### Table of surface energy, mean nearest-neighbour distance, work function and density of states near the Fermi level, films that contain titanium

For 6 films that contain titanium I calculated surface energy, mean nearest-neighbour distance, work function and density of states near the Fermi level with revPBE. The runs were done in SIESTA, and the results are in the table.

```
crystal,crystal structure,film,surface energy (J/m²),mean nearest-neighbour distance (Å),work function (eV),DOS within 0.2 eV of the Fermi level (states/eV per atom)
TiN(110),rock salt,10.4 Å,2.6,2.07,2.64,0.48
Ti2N(001),rutile,4.5 Å,2.6,1.98,2.74,1.07
TiMo(010),Cmmm,6.9 Å,2.2,2.70,4.08,1.33
TiVSi4(010),Amm2,3.5 Å,2.0,2.49,4.36,1.23
TiZn2Ni2Au(110),P4mm,4.2 Å,1.6,2.49,3.68,0.74
TiSi(010),Cmmm,8.3 Å,1.1,2.65,3.18,0.90
```

Sorting by density of states near the Fermi level roughly sorts by work function as well, with a higher density of states near the Fermi level usually meaning a larger work function. Compare Ti2N(001) with TiZn2Ni2Au(110): density of states near the Fermi level 1.07 states/eV per atom against 0.74 states/eV per atom, so Ti2N(001) has the higher density of states near the Fermi level. Its work function, 2.74 eV, is still smaller than the 3.68 eV of TiZn2Ni2Au(110). The density of states near the Fermi level of TiMo(010) is the highest in the set (1.33 states/eV per atom), and that of TiN(110) is the lowest (0.48 states/eV per atom).